Minimum direct gap and effective electron mass for a set of crystals that contain germanium

The table lists minimum direct gap and effective electron mass for 15 crystals that contain germanium, calculated with PBEsol in GPAW 26.7.0. Prior to these calculations, all structures had been relaxed with r2SCAN. Unlike the other columns, the mean atomic mass does not come from the calculations but from the formula.

\begin{tabular}{lrrr}
\hline
crystal & minimum direct gap (eV) & mean atomic mass (u) & electron mass (mₑ) \\
\hline
SiGeO4 (P2\_1/c) & 2.89 & 27.45 & 0.4 \\
SiGe3O8 (C2) & 3.81 & 31.16 & 0.5 \\
Si2GeSnO8 (P3m1) & 3.11 & 31.29 & 0.6 \\
ScInSiGeO7 (P1) & 3.23 & 33.86 & 0.4 \\
GeO2 (P6\_222) & 3.27 & 34.88 & 0.6 \\
ZrGeO4 (P2\_1) & 3.28 & 37.98 & 0.5 \\
ZrGeO4 (P4/nbm) & 3.45 & 37.98 & 1.0 \\
Si2GePbO8 (P3m1) & 1.38 & 38.67 & 0.6 \\
Zn2GeSn2O8 (C2/m) & 1.23 & 43.75 & 0.2 \\
ZrGe2SnO6 (Fm-3m) & 1.58 & 45.12 & 0.3 \\
Ge7C5 (R3) & 0.71 & 47.37 & 0.3 \\
Cd2GeSn2O8 (C2/m) & 0.71 & 50.99 & 0.2 \\
Si5Ge7 (R3) & 0.39 & 54.07 & 0.3 \\
GeSnTeSe (R3m) & 0.45 & 99.48 & 0.4 \\
BaHgGeSe4 (Ama2) & 1.27 & 103.78 & 0.5 \\
\hline
\end{tabular}

A larger minimum direct gap mostly goes with a lower mean atomic mass in this table. Compared with SiGeO4, ZrGeO4 (P4/nbm) has a larger minimum direct gap (3.45 eV against 2.89 eV) but a higher mean atomic mass (37.98 u against 27.45 u), contrary to the tendency. ZrGeO4 (P2_1) and Si2GeSnO8 also depart from the tendency. ZrGeO4 (P2_1) has the larger minimum direct gap, 3.28 eV compared with 3.11 eV, but its mean atomic mass of 37.98 u is higher than the 31.29 u of Si2GeSnO8. Mean minimum direct gap: 2.54 eV for the 11 crystals that contain oxygen, 0.70 eV for the remaining ones. Of all entries, SiGe3O8 shows the largest minimum direct gap (3.81 eV) and Si5Ge7 the smallest (0.39 eV).